For 18 point defects in crystals that contain arsenic, maximum shift of a host atom and outward shift of the neighbours were calculated with PET-OMAD-S using UPET. The results are listed below.

```json
[
  {"crystal": "Al2SbAs", "crystal structure": "R3m", "defect": "Al vacancy (next to 1 As and 3 Sb), +1.5% biaxial strain in the (0001) plane, cell of 51 atoms", "max. shift of a host atom (Å)": 0.44, "mean outward shift of neighbours (Å)": -0.384},
  {"crystal": "Ca3Ag3SbAs2", "crystal structure": "P-62m", "defect": "Ag-on-Ca antisite, cell of 27 atoms", "max. shift of a host atom (Å)": 0.43, "mean outward shift of neighbours (Å)": -0.037},
  {"crystal": "KZn4As3", "crystal structure": "P4/mmm", "defect": "K vacancy, cell of 31 atoms", "max. shift of a host atom (Å)": 0.16, "mean outward shift of neighbours (Å)": -0.003},
  {"crystal": "AlGaIn4As6", "crystal structure": "Cm", "defect": "Al-on-In antisite (site 3 of 4), cell of 24 atoms", "max. shift of a host atom (Å)": 0.14, "mean outward shift of neighbours (Å)": -0.122},
  {"crystal": "AlInSbAs", "crystal structure": "Pmm2", "defect": "In-on-Sb antisite, cell of 32 atoms", "max. shift of a host atom (Å)": 0.46, "mean outward shift of neighbours (Å)": -0.032},
  {"crystal": "Ga2In2AsP3", "crystal structure": "R3m", "defect": "P-on-As antisite, cell of 32 atoms", "max. shift of a host atom (Å)": 0.08, "mean outward shift of neighbours (Å)": -0.061},
  {"crystal": "Al5GaSb2As4", "crystal structure": "Cm", "defect": "As-on-Al antisite (site 3 of 5), cell of 24 atoms", "max. shift of a host atom (Å)": 0.13, "mean outward shift of neighbours (Å)": 0.099},
  {"crystal": "In3Sb2As", "crystal structure": "P3m1", "defect": "Sb-on-As antisite, cell of 24 atoms", "max. shift of a host atom (Å)": 0.15, "mean outward shift of neighbours (Å)": 0.115},
  {"crystal": "GaInAs2", "crystal structure": "P-4m2", "defect": "Ga-on-As antisite, +1.5% biaxial strain in the (001) plane, cell of 32 atoms", "max. shift of a host atom (Å)": 0.08, "mean outward shift of neighbours (Å)": -0.035},
  {"crystal": "In2AsP", "crystal structure": "R3m", "defect": "P vacancy, cell of 27 atoms", "max. shift of a host atom (Å)": 0.61, "mean outward shift of neighbours (Å)": -0.212},
  {"crystal": "In3AsP2", "crystal structure": "P3m1", "defect": "In-on-P antisite (site 2 of 4), cell of 36 atoms", "max. shift of a host atom (Å)": 0.20, "mean outward shift of neighbours (Å)": 0.187},
  {"crystal": "Ga4SbAs2P", "crystal structure": "P3m1", "defect": "As-on-Ga antisite (next to 3 As and 1 P), cell of 32 atoms", "max. shift of a host atom (Å)": 0.12, "mean outward shift of neighbours (Å)": 0.078},
  {"crystal": "Ga2InSbAs2", "crystal structure": "Imm2", "defect": "In-on-Sb antisite, −1% biaxial strain in the (001) plane, cell of 30 atoms", "max. shift of a host atom (Å)": 0.47, "mean outward shift of neighbours (Å)": -0.059},
  {"crystal": "AlGa2Sb2As", "crystal structure": "Imm2", "defect": "Sb-on-As antisite, cell of 30 atoms", "max. shift of a host atom (Å)": 0.15, "mean outward shift of neighbours (Å)": 0.140},
  {"crystal": "AlIn5As2P4", "crystal structure": "P3m1", "defect": "P-on-As antisite (next to 4 In), cell of 36 atoms", "max. shift of a host atom (Å)": 0.07, "mean outward shift of neighbours (Å)": -0.066},
  {"crystal": "CaAl2InAs", "crystal structure": "P3m1", "defect": "As-on-Ca antisite, cell of 30 atoms", "max. shift of a host atom (Å)": 0.38, "mean outward shift of neighbours (Å)": -0.189},
  {"crystal": "GaInBiAs", "crystal structure": "Pmm2", "defect": "Bi vacancy, +2.4% biaxial strain in the (100) plane, cell of 31 atoms", "max. shift of a host atom (Å)": 0.62, "mean outward shift of neighbours (Å)": 0.074},
  {"crystal": "SrZrAs2", "crystal structure": "R-3m", "defect": "Zr-on-Sr antisite, cell of 28 atoms", "max. shift of a host atom (Å)": 0.18, "mean outward shift of neighbours (Å)": -0.176}
]
```

The data show no consistent pattern between outward shift of the neighbours and maximum shift of a host atom. The largest maximum shift of a host atom in the table belongs to the Bi vacancy in GaInBiAs at 0.62 Å, the smallest to the P-on-As antisite in AlIn5As2P4 at 0.07 Å.